### Table of distance to the site's neighbours and change in volume per atom: point defects in crystals that contain selenium

The distance to the site's neighbours and change in volume per atom of 13 point defects in crystals that contain selenium were computed with UPET 0.3.1, using PET-OMAD-S, and are shown in the following table.

| crystal | crystal structure | defect | mean distance to neighbours (Å) | change in volume (%) |
|---|---|---|---|---|
| Bi2Sb4Te7Se2 | Cm | 7.14% I | 3.203 | 1.210 |
| Mg3Te2Se | C2/m | 12.5% Cl | 2.979 | 0.504 |
| Pb2TeSe | Pm | Au-doped, cell of 24 atoms | 2.934 | −2.624 |
| Pb6SeS5 | C2/m | 16.7% Bi | 2.869 | −0.875 |
| Cu3SbSe4 | I-42m | 16.7% Pb | 2.855 | 8.433 |
| LuSe | rock salt | Zr-doped, cell of 32 atoms | 2.809 | −1.825 |
| MgZnSe2 | R-3m | Li-doped, cell of 28 atoms | 2.718 | 0.017 |
| PdSe | P4_2/m | Sb-doped, cell of 32 atoms | 2.717 | 1.827 |
| Zn3Ga2Se6 | R3 | In-doped, cell of 33 atoms | 2.599 | 1.631 |
| Zn2SeS | P-4m2 | In-doped, cell of 32 atoms | 2.487 | 2.159 |
| Hg4TeSe2S | Amm2 | 12.5% Cu | 2.445 | −4.848 |
| MgCd3Se2S2 | Cmm2 | Al-doped, cell of 32 atoms | 2.360 | −0.382 |
| Ni3Se4 | C2/m | 25% S | 2.340 | −3.821 |

We see no clear connection between the change in volume per atom and the distance to the site's neighbours of these crystals. The largest change in volume per atom in the table belongs to Cu3SbSe4 with 16.7% Pb, at 8.433 %. The smallest belongs to Hg4TeSe2S with 12.5% Cu, at −4.848 %.